## Crystals that contain aluminium, calculated effective hole mass and band gap

Effective hole mass and band gap were calculated for 7 crystals that contain aluminium with PBE in ABINIT and are collected below. Relaxation was done separately, with PBEsol. The mean atomic mass column comes from the formula, not from the calculations.

```
crystal   structure  mean atomic mass (u)  hole mass (mₑ)  band gap (eV)
GaAlP2          R3m                  39.7             0.3            0.7
Al2SbAs       P-4m2                  62.7             0.2            0.7
AlGaInP3       P3m1                  50.7             0.3            1.1
Al6AsP5        P3m1                  32.6             0.4            1.3
Al4As3P       P-43m                  45.5             0.3            1.3
AlGaBN3        P3m1                  24.9             0.6            2.9
Al5Ga3N8         Cm                  28.5             0.7            3.3
```

Where the effective hole mass is larger, the band gap is mostly larger too. 4 crystals contain phosphorus. Their mean band gap is 1.1 eV, against 2.3 eV for the rest. Calculated with PBE, band gaps tend to come out smaller than in measurement.